# Density, maximum atomic spin moment and mean nearest-neighbour distance of crystals of four elements

In this section we compare 8 crystals of four elements. With r2SCAN in VASP 6.6.1, we calculate their density, maximum atomic spin moment and mean nearest-neighbour distance, which the table lists.

\begin{tabular}{lrrrr}
\hline
crystal & structure & density (g/cm³) & max. spin moment of an atom (μB) & mean nearest-neighbour distance (Å) \\
\hline
In3WMo2O12 & C2/m & 6.947 & 0.872 & 1.981 \\
HfCoPtSi2 & Cmme & 11.166 & 0.894 & 2.388 \\
SrCaRu2O6 & I-42m & 5.987 & 1.429 & 2.059 \\
Sr2RuSnO6 & P4/mmm & 6.330 & 1.460 & 2.158 \\
Ba2RuSnO6 & P4/mmm & 7.213 & 1.489 & 2.196 \\
Ti2TaVO8 & Cm & 5.086 & 1.762 & 1.875 \\
NaSc2FeO6 & R-3 & 3.845 & 2.572 & 1.940 \\
Mn2SeSO8 & Amm2 & 3.843 & 4.579 & 1.650 \\
\hline
\end{tabular}

Of all the crystals here, HfCoPtSi2 shows the highest density, at 11.166 g/cm³, while Mn2SeSO8 shows the lowest density, at 3.843 g/cm³. As a rule, the table shows a larger mean nearest-neighbour distance for crystals whose density is higher. In3WMo2O12 does not follow this trend. Its density is higher than that of SrCaRu2O6 (6.947 g/cm³ against 5.987 g/cm³), but its mean nearest-neighbour distance is smaller (1.981 Å against 2.059 Å).